Calculated maximum atomic spin moment and gap between filled and empty levels for point defects in crystals that contain oxygen

8 point defects in crystals that contain oxygen were calculated with vdW-DF-C09 in SIESTA. The table gives their maximum atomic spin moment and gap between filled and empty levels. The calculations used structures previously relaxed with r2SCAN.

| crystal | crystal structure | defect | max. spin moment of an atom (μB) | gap between filled and empty levels (eV) |
|---|---|---|---|---|
| Mg2ZnO3 | P-3m1 | Cu-doped, cell of 36 atoms | 0.6 | 0.349 |
| SrWO4 | I4_1/a | P-doped, cell of 24 atoms | 0.6 | 0.314 |
| MgVO2 | C2/m | Sr-doped, cell of 32 atoms | 2.3 | 0.157 |
| ZrHfO4 | P-4m2 | Zr vacancy, cell of 47 atoms | 0.7 | 0.117 |
| MnGeO3 | R-3 | Au-doped, cell of 40 atoms | 4.5 | 0.000 |
| Mg3Zn2CdO6 | P31m | Cu-doped, cell of 36 atoms | 0.6 | 0.000 |
| LaYO3 | R32 | Ba-doped, cell of 30 atoms | 0.1 | 0.000 |
| InGaZnO4 | R3m | N interstitial, cell of 29 atoms | 0.6 | 0.000 |

Knowing the maximum atomic spin moment of an entry says little about its gap between filled and empty levels in this table.